The table summarizes PET-OMAD-S results from UPET for the density and formation energy of 11 crystals that contain carbon.

```
crystal       structure  density (g/cm³)  formation energy (eV/atom)
TiMoC              P3m1            7.028                      −0.555
SnC7              P-43m            5.292                       1.279
SrP2C              R-3m            2.254                      −0.008
Zr3Hf3SiC2N3         Cm            9.536                      −1.284
Si7C              P-43m            2.519                       0.137
Si2C                 Cm            2.842                       0.184
Sn2C              P-3m1            6.205                       0.940
TiMo3C4            C2/m            7.910                      −0.230
TaNbC2            P-4m2            8.953                      −0.014
Hf2CS          P6_3/mmc           11.489                      −1.449
NbVCN               R3m            7.223                      −0.899
```

- Broadly, crystals with a higher density tend to have a lower formation energy.
- SnC7 does not fit this tendency: its density is higher than that of SrP2C (5.292 g/cm³ against 2.254 g/cm³), yet its formation energy is higher (1.279 eV/atom against −0.008 eV/atom).
- Of all entries, SnC7 shows the highest formation energy, 1.279 eV/atom, and Hf2CS the lowest, −1.449 eV/atom.